**Selected crystals of space group I4/mcm and their calculated lattice parameter a and c-axis thermal expansion coefficient at 300 K**

The table below lists the lattice parameter a and c-axis thermal expansion coefficient at 300 K of 9 crystals of space group I4/mcm. All values were calculated with PET-OMAD-S in UPET 0.3.1.

```
crystal,a (Å),c-axis thermal expansion coefficient at 300 K (×10⁻⁶/K)
BaZrO3,5.9069,-3
KInSe2,8.0068,4
CsInSe2,8.5249,15
Hf2Si,6.5157,17
Hf2Ge,6.5625,18
Al2Cu,5.9960,20
InTlTe2,8.4185,23
KInTe2,8.5586,29
KHF2,5.6279,44
```

Within this table, the lattice parameter a and the c-axis thermal expansion coefficient at 300 K show no clear relation to each other. The values of the c-axis thermal expansion coefficient at 300 K span the interval between -3 ×10⁻⁶/K, found for BaZrO3, and 44 ×10⁻⁶/K, found for KHF2.